A table of films with (010) faces and their electron affinity, ionisation energy and band gap

Below you will find 12 films with (010) faces, each with its electron affinity, ionisation energy and band gap. These numbers were calculated, not measured: the method is SCAN, and the program is VASP. A different method, PBE, was used earlier to relax the crystal structures.

| crystal | crystal structure | film | electron affinity (eV) | ionisation energy (eV) | band gap (eV) |
|---|---|---|---|---|---|
| TiSnO4(010) | Cmmm | 10.1 Å | 5.570 | 7.5 | 1.93 |
| Ga5Sb2As3(010) | Cm | 6.3 Å | 4.645 | 5.0 | 0.35 |
| SiGe2C3(010) | Cm | 9.6 Å | 4.580 | 4.8 | 0.20 |
| SiO2(010) | Pna2_1 | 14.2 Å | 4.285 | 8.4 | 4.15 |
| MgMnS2(010) | Cm | 7.3 Å | 4.019 | 5.5 | 1.50 |
| ZnAs(010) | Pbca | 11.0 Å | 3.966 | 4.9 | 0.98 |
| Zn2Cd3TeSe4(010) | Cm | 4.3 Å | 3.599 | 5.9 | 2.34 |
| Si2N2O(010) | Cmc2_1 | 11.1 Å | 3.407 | 6.9 | 3.47 |
| Li2ScBiS4(010) | C2/m | 7.6 Å | 3.279 | 5.9 | 2.60 |
| Sc3InN4(010) | P2_1/m | 6.5 Å | 3.151 | 4.3 | 1.11 |
| PbCO3(010) | Pnma | 5.2 Å | 2.872 | 7.0 | 4.11 |
| La2YSc3In3N9(010) | – | 7 Å, La at the surface | 1.895 | 3.5 | 1.56 |

There is a tendency here: a higher ionisation energy usually goes along with a larger band gap. Here is one case that does not fit: the ionisation energy is 5.0 eV for Ga5Sb2As3(010) and 3.5 eV for La2YSc3In3N9(010), while the band gap is 0.35 eV for Ga5Sb2As3(010) and 1.56 eV for La2YSc3In3N9(010), so Ga5Sb2As3(010) has the smaller band gap of the two. Here is one more case that breaks the pattern. The ionisation energy is higher for TiSnO4(010) (7.5 eV) than for Si2N2O(010) (6.9 eV), yet the band gap of TiSnO4(010), 1.93 eV, is smaller than the 3.47 eV found for Si2N2O(010). On average, the band gap is 3.42 eV for the 4 crystals that contain oxygen and 1.33 eV for the remaining ones. Of all the crystals in the table, SiO2(010) has the largest band gap, 4.15 eV, and SiGe2C3(010) has the smallest, 0.20 eV.